### Density, volume per atom and density of states near the Fermi level across a set of crystals of three elements

We calculated the density, volume per atom and density of states near the Fermi level of 8 crystals of three elements with PBE, using VASP 6.6.1. The results are shown in the table below. The column with the mean atomic mass is different from the others, because it depends only on the formula and not on any calculation.

| crystal | structure | density (g/cm³) | volume per atom (Å³) | DOS within 0.2 eV of the Fermi level (states/eV per atom) | mean atomic mass (u) |
|---|---|---|---|---|---|
| Lu3Ga5Ni | P-62m | 9.3 | 18.5 | 0.3 | 103.6 |
| ZrPd6Mo | Pmm2 | 10.9 | 15.8 | 0.7 | 103.2 |
| CoAgAs2 | P-3m1 | 7.6 | 17.2 | 0.7 | 79.2 |
| SrSi2Sn2 | P-3m1 | 4.6 | 27.3 | 0.3 | 76.2 |
| Hf2TiN3 | I4/mmm | 11.1 | 11.1 | 0.3 | 74.5 |
| TiMoC | P3m1 | 6.8 | 12.7 | 0.6 | 51.9 |
| Fe2PCl | P-4m2 | 4.9 | 15.1 | 0.8 | 44.5 |
| ZnGeN2 | P-6m2 | 6.0 | 11.5 | 0.3 | 41.5 |

The volume per atom and the mean atomic mass tend to go together here. In most cases, a crystal whose volume per atom is larger also has a mean atomic mass that is higher, although there can be exceptions. We can see an exception when we compare SrSi2Sn2 with ZrPd6Mo. SrSi2Sn2 has the larger volume per atom (27.3 Å³ against 15.8 Å³), and yet its mean atomic mass of 76.2 u is lower than the 103.2 u of ZrPd6Mo. The crystal with the largest volume per atom is SrSi2Sn2 (27.3 Å³), and the one with the smallest volume per atom is Hf2TiN3 (11.1 Å³).

It is good to know that volumes from PBE tend to be slightly larger than measured values. As a result, the densities come out slightly too low.